# Maximum shift of a host atom and maximum gap near the Fermi level of point defects in crystals that contain molybdenum

This table covers 14 point defects in crystals that contain molybdenum. Its columns give the maximum shift of a host atom and maximum gap near the Fermi level. The numbers come from GFN1-xTB calculations run in tblite.

| crystal | crystal structure | defect | max. shift of a host atom (Å) | max. gap near the Fermi level (eV) |
|---|---|---|---|---|
| W3MoS8 | Pmm2 | Mo-on-W antisite (site 1 of 3), cell of 24 atoms | 0.03 | 1.2 |
| WMoSeS3 | P3m1 | Se vacancy, cell of 23 atoms | 0.18 | 0.4 |
| Mo2SeS3 | P3m1 | Se interstitial, cell of 25 atoms | 0.91 | 0.4 |
| MoS2 | – | S-on-Mo antisite, sheet, cell of 36 atoms | 0.09 | 0.9 |
| Mo4TeSeS6 | P3m1 | Se interstitial, cell of 37 atoms | 1.41 | 0.3 |
| WMoSe2S2 | P-6m2 | O interstitial, cell of 25 atoms | 1.23 | 0.6 |
| MoSeS | P-6m2 | Se-on-Mo antisite (next to 6 S), +0.8% biaxial strain in the (0001) plane, cell of 24 atoms | 0.16 | 0.5 |
| WMoS4 | – | S-on-W antisite, sheet, cell of 36 atoms | 0.12 | 0.6 |
| WMo3Se6S2 | P3m1 | Se interstitial, cell of 37 atoms | 1.47 | 0.2 |
| W2Mo2SeS7 | Pm | W-on-Mo antisite (next to 5 S and 1 Se), cell of 24 atoms | 0.03 | 1.3 |
| W3MoSe4S4 | Pmm2 | Se vacancy (next to 1 Mo and 2 W), cell of 23 atoms | 0.16 | 0.6 |
| WMo3S8 | Imm2 | S interstitial, cell of 25 atoms | 0.80 | 0.8 |
| WMoSe3S | Cm | W-on-Mo antisite (next to 3 S and 3 Se), cell of 24 atoms | 0.04 | 1.4 |
| WMoSe4 | P-6m2 | Se vacancy (next to 3 Mo), −1.6% biaxial strain in the (0001) plane, cell of 23 atoms | 0.21 | 0.4 |

A pattern appears when we sort by maximum gap near the Fermi level. As the maximum gap near the Fermi level becomes larger, the maximum shift of a host atom mostly becomes smaller. Some crystals may break the pattern. Here is one exception. The maximum gap near the Fermi level of the O interstitial in WMoSe2S2 is 0.6 eV, and that of the Se vacancy in WMoSeS3 is 0.4 eV. So the O interstitial in WMoSe2S2 has the larger maximum gap near the Fermi level. But the maximum shift of a host atom of the O interstitial in WMoSe2S2 is larger: 1.23 Å, compared with 0.18 Å for the Se vacancy in WMoSeS3.